**Change in volume per atom and distance to the site's neighbours of point defects in crystals that contain silicon**

For 8 point defects in crystals that contain silicon, change in volume per atom and distance to the site's neighbours were calculated with LDA using VASP. The results are listed below.

| crystal | crystal structure | defect | change in volume (%) | mean distance to neighbours (Å) |
|---|---|---|---|---|
| SiGe4Sn3 | P-43m | Sb-doped, cell of 32 atoms | 0.8 | 2.657 |
| Si2Ge2Sn | R3m | Al-doped, cell of 30 atoms | 0.1 | 2.526 |
| W2MoSi6 | C222 | V-doped, cell of 36 atoms | -0.5 | 2.564 |
| Ni4Si3Ge | Pm | Pb-doped, cell of 32 atoms | 2.6 | 2.599 |
| TiSi | Cmmm | 25% Zr | 6.5 | 2.760 |
| Si2GeN4 | R3m | Ce-doped, cell of 28 atoms | 7.8 | 2.185 |
| HfNbSiGeO8 | I-4m2 | 12.5% N | -0.5 | 1.686 |
| Na2SiO3 | Cmc2_1 | Cl-doped, cell of 36 atoms | 6.8 | 2.264 |

Knowing change in volume per atom gives no clear indication of distance to the site's neighbours for these crystals.